Table of substitution energy and distance to the site's neighbours for point defects in crystals that contain sulfur

Below are 12 point defects in crystals that contain sulfur. For each, the substitution energy and distance to the site's neighbours were calculated with PET-MAD-S 1.6, using UPET 0.3.1.

```
crystal,crystal structure,defect,substitution energy (eV),mean distance to neighbours (Å)
Pb3SeS2,P-3m1,"Sb-doped, cell of 24 atoms",1.852,3.070
ZnCdSeS,P3m1,"I-doped, cell of 36 atoms",0.725,2.916
Ge3TeSeS,Cm,"Ag-doped, −1.5% biaxial strain in the (11-20) plane, cell of 24 atoms",-0.327,2.914
Ga3SbS4,I4/mmm,"Sn-doped, cell of 32 atoms",-0.750,2.748
Ti4TeSe3S4,–,"Cl-doped, sheet, cell of 36 atoms",-1.178,2.606
NiSbS,P2_13,"Cl-doped, cell of 24 atoms",0.389,2.559
Cu2ZnSnS4,I-42m,"Cd-doped, cell of 32 atoms",0.473,2.520
GaCuHg2S4,I-4,"In-doped, cell of 32 atoms",-0.787,2.515
Mg2Zn2SiGeS8,C2/m,"Li-doped, cell of 28 atoms",-0.026,2.507
InCdSbS,R3m,"Cu-doped, cell of 28 atoms",1.129,2.470
ZnHgSeS,Pmm2,"Al-doped, cell of 32 atoms",-1.804,2.368
Na2TiCuS4,P-6m2,"Nb-doped, cell of 32 atoms",0.623,2.351
```

The table gives no sign of a clear link between the distance to the site's neighbours and the substitution energy. Of the crystals listed, 5 contain selenium. Their mean distance to the site's neighbours is 2.775 Å. The mean for the remainder is 2.524 Å. At the top of the range lies Sb-doped Pb3SeS2, with a distance to the site's neighbours of 3.070 Å. At the bottom lies Nb-doped Na2TiCuS4, with 2.351 Å. The crystals Al-doped ZnHgSeS and Nb-doped Na2TiCuS4 have almost equal distance to the site's neighbours (2.368 Å and 2.351 Å). Yet their substitution energy is clearly different (-1.804 eV and 0.623 eV). Each defect is neutral. Its energy is stated for atoms exchanged with the pure elements.